**Table of outward shift of the neighbours, maximum gap near the Fermi level and maximum shift of a host atom for point defects in crystals that contain hafnium**

This table contains calculated values of outward shift of the neighbours, maximum gap near the Fermi level and maximum shift of a host atom for 9 point defects in crystals that contain hafnium. The calculations used PBEsol and were carried out in VASP 6.6.1.

| crystal | crystal structure | defect | mean outward shift of neighbours (Å) | max. gap near the Fermi level (eV) | max. shift of a host atom (Å) |
|---|---|---|---|---|---|
| HfSn3O8 | C2/m | O vacancy (site 3 of 3), cell of 35 atoms | -0.1 | 1.7 | 0.3 |
| Hf2SiGeO8 | I-4 | Ge-on-Hf antisite (site 1 of 2), cell of 24 atoms | 0.0 | 2.2 | 0.2 |
| Hf3GeO8 | P-4m2 | Hf vacancy (site 1 of 2), cell of 23 atoms | -0.1 | 3.7 | 0.2 |
| HfTiO4 | Pmc2_1 | O vacancy (next to 2 Ti), cell of 23 atoms | 0.0 | 2.8 | 0.2 |
| Hf2GeSnO8 | Cmmm | Ge-on-Hf antisite, cell of 24 atoms | -0.1 | 1.7 | 0.1 |
| Hf5GeN8 | Pm | N vacancy (site 8 of 8), cell of 27 atoms | 0.0 | 0.7 | 0.1 |
| Ba2Hf7O16 | R-3 | O vacancy (site 3 of 4), cell of 24 atoms | 0.0 | 2.2 | 0.1 |
| ZrHfS4 | – | Hf-on-Zr antisite, sheet, cell of 36 atoms | 0.0 | 1.0 | 0.0 |
| Ba3Zr2HfO9 | Cmmm | Hf-on-Zr antisite, cell of 30 atoms | 0.0 | 3.3 | 0.0 |

The largest maximum gap near the Fermi level in the table belongs to the Hf vacancy in Hf3GeO8 (3.7 eV), the smallest to the N vacancy in Hf5GeN8 (0.7 eV). Maximum shift of a host atom and maximum gap near the Fermi level do not follow each other in any evident way here.